For this report, the band gaps of 9 crystals of three elements were calculated with PBEsol using Quantum ESPRESSO, and the results are collected in the following table. Before these calculations, the structures of the crystals had been relaxed with a different method, PBE. The column for mean atomic mass follows from the formula alone and is therefore not a calculated result.

| crystal | structure | mean atomic mass (u) | band gap (eV) |
|---|---|---|---|
| Hf3GeO8 | C2 | 61 | 4.50 |
| ZnPb2F6 | I4/mmm | 66 | 3.25 |
| Na3CuCl4 | P-43m | 34 | 1.74 |
| Al4AsP3 | R3m | 34 | 1.22 |
| Ag3SI | R3 | 97 | 0.42 |
| Fe2Ni9Pt | P4/mmm | 70 | 0.00 |
| Al4CuIr | P4/mmm | 61 | 0.00 |
| Si3Ge4Sn | Amm2 | 62 | 0.00 |
| GaIn3N4 | P-43m | 59 | 0.00 |

Comparing the band gap with the mean atomic mass, no clear relation between the two can be seen for these crystals.